### Elastic constant C11 and minimum direct gap of crystals that contain sulfur

r2SCAN calculations in VASP gave the elastic constant C11 and minimum direct gap listed here for 8 crystals that contain sulfur.

```
crystal,C11 (GPa),minimum direct gap (eV)
Pb2TeS (P4/mmm),85.22,0.31
BeAg2SnS4 (I-42m),80.19,0.80
SrCu2S2 (I4/mmm),146.29,1.43
AlGaAg2S4 (I-42m),83.95,1.55
GeS2 (P3_121),46.95,2.35
BaS (rock salt),99.53,2.66
GeS2 (I-42d),46.07,3.18
Mg3Se2S (I-4m2),85.77,3.47
```

The minimum direct gap says little about the elastic constant C11 in this set of crystals. The elastic constant C11 ranges from 46.07 GPa for GeS2 (I-42d) to 146.29 GPa for SrCu2S2.